HSEsol calculations in the unnamed plane-wave code gave the minimum direct gaps listed here for 11 crystals that contain tellurium. These calculations used structures relaxed previously with r2SCAN+D3(BJ). The mean atomic mass was not calculated but followed from the formula.

| crystal | structure | minimum direct gap (eV) | mean atomic mass (u) |
|---|---|---|---|
| WMoTe2Se2 | P3m1 | 1.5 | 115.49 |
| Mo3TeSeS4 | Cm | 2.0 | 69.18 |
| Te6H2C7 | P-1 | 1.0 | 56.78 |
| Sb2TeSe2 | R-3m | 0.7 | 105.81 |
| W4Te3Se5 | Pm | 1.4 | 126.08 |
| HfTeSe | C2/m | 0.5 | 128.35 |
| BiTeCl | P6_3mc | 1.8 | 124.01 |
| Mo4Te3Se5 | Pm | 1.4 | 96.79 |
| BiTeBr | P6_3mc | 1.6 | 138.83 |
| BiTeI | P6_3mc | 1.7 | 154.49 |
| BiTeF | P6_3mc | 1.9 | 118.53 |

At the top of the range in minimum direct gap stood Mo3TeSeS4 with 2.0 eV, and at the bottom HfTeSe with 0.5 eV. In this set, mean atomic mass and minimum direct gap appeared unrelated.